What follows is a table of 12 calcium vacancies together with their density of states near the Fermi level and defect formation energy, each value calculated with PBEsol in GPAW.

| crystal | crystal structure | defect | DOS within 0.4 eV of the Fermi level (states/eV per atom) | defect formation energy (eV) |
|---|---|---|---|---|
| CaCd3O4 | P4/mmm | Ca vacancy, cell of 31 atoms | 0.55 | 8.3 |
| CaIr2 | cubic Laves | Ca vacancy, cell of 23 atoms | 0.93 | 3.9 |
| CaZrPt6B | P4mm | Ca vacancy, cell of 35 atoms | 0.32 | 3.7 |
| Ca2Ge2Sn | P4/mbm | Ca vacancy, cell of 29 atoms | 0.45 | 3.0 |
| CaSi2 | CdI2 type | Ca vacancy, cell of 26 atoms | 0.25 | 2.6 |
| CaGaGe | P6_3/mmc | Ca vacancy (next to 6 Ge), cell of 35 atoms | 0.18 | 2.6 |
| CaMnSi | P4/nmm | Ca vacancy, cell of 23 atoms | 0.77 | 2.6 |
| SrCa3Mg8 | P3m1 | Ca vacancy (next to 4 Ca and 12 Mg), cell of 35 atoms | 0.70 | 1.7 |
| Ca2Pd3Ge | R-3m | Ca vacancy, cell of 23 atoms | 0.34 | 1.6 |
| CaAg | Cmcm | Ca vacancy, cell of 23 atoms | 0.51 | 1.5 |
| CaTaFe4 | F-43m | Ca vacancy, cell of 23 atoms | 0.90 | 1.2 |
| CaIn2 | P6_3/mmc | Ca vacancy, cell of 35 atoms | 0.22 | 0.4 |

Among all entries, the Ca vacancy in CaCd3O4 shows the highest defect formation energy and the Ca vacancy in CaIn2 the lowest defect formation energy, with values of 8.3 eV and 0.4 eV respectively. The values for defect formation energy and density of states near the Fermi level appear unrelated in this table. All defects are treated as neutral, with energies given for atoms exchanged with the pure elements.